# Mean nearest-neighbour distance, density of states near the Fermi level and maximum atomic spin moment of crystals that contain nickel

Listed here are 8 crystals that contain nickel together with their mean nearest-neighbour distance, density of states near the Fermi level and maximum atomic spin moment. The values were computed with PBEsol in VASP.

| crystal | mean nearest-neighbour distance (Å) | DOS within 0.2 eV of the Fermi level (states/eV per atom) | max. spin moment of an atom (μB) |
|---|---|---|---|
| Fe2Ni (I4/mmm) | 2.4423 | 0.8 | 2.408 |
| FeNiO2 (P4/mmm) | 2.0798 | 1.0 | 3.734 |
| NbCo2Ni (P4/mmm) | 2.5284 | 0.7 | 0.378 |
| CoNiCu2 (Cm) | 2.4209 | 0.9 | 1.579 |
| Co5NiRu2 (P4/mmm) | 2.4596 | 1.3 | 1.605 |
| Al4Co2NiIr (P4/mmm) | 2.4848 | 0.4 | 0.395 |
| MnCoNi2 (P2/m) | 2.4457 | 1.3 | 2.429 |
| Sc2CoNiO6 (P4mm) | 1.8919 | 0.4 | 0.528 |

A larger maximum atomic spin moment mostly goes together with a higher density of states near the Fermi level in this table. FeNiO2 and Co5NiRu2 do not follow the tendency. The maximum atomic spin moment is 3.734 μB for FeNiO2 and 1.605 μB for Co5NiRu2, so larger for FeNiO2, while the density of states near the Fermi level of FeNiO2 (1.0 states/eV per atom) is lower than that of Co5NiRu2 (1.3 states/eV per atom).